For 13 crystals that contain platinum, the densities of states near the Fermi level given here were obtained from calculations with AM05, performed in SIESTA 5.4.2. Structural relaxation preceded these calculations and was performed with r2SCAN. Of the quantities listed, the mean atomic mass alone is taken from the formula and not from the calculations.

```
crystal      structure  mean atomic mass (u)  DOS within 0.2 eV of the Fermi level (states/eV per atom)
Ni3Pt       Cu3Au type                    93                                                        1.7
Pt5Mo            P-62m                   179                                                        1.2
TiPt            P4/nmm                   121                                                        1.1
PtMo3            Pm-3n                   121                                                        1.1
AlPt3       Cu3Au type                   153                                                        0.7
Ta4PtSnC4         P3m1                   109                                                        0.6
TiPdPt2Si4          Pm                    82                                                        0.6
CoPdPtSi3         P4mm                    74                                                        0.5
ZrTi2PtSi4          Pm                    62                                                        0.5
Cu5Pt             C2/m                    85                                                        0.3
Ni3PtSi4            Pm                    60                                                        0.3
CoPt3Si4            Pm                    95                                                        0.3
Pd3PtSi4            Pm                    78                                                        0.2
```

- The density of states near the Fermi level ranges from 0.2 states/eV per atom for Pd3PtSi4 to 1.7 states/eV per atom for Ni3Pt.
- As a rule, though with some deviations, the crystals whose density of states near the Fermi level is higher are also those whose mean atomic mass is higher.
- One deviation concerns Ni3Pt and AlPt3. The density of states near the Fermi level is higher for Ni3Pt, at 1.7 states/eV per atom against 0.7 states/eV per atom, but the mean atomic mass of Ni3Pt, 93 u, is lower than that of AlPt3, 153 u.
- A comparison of averages gives a mean density of states near the Fermi level of 0.4 states/eV per atom for the 6 crystals that contain silicon, against 1.0 states/eV per atom for all other entries.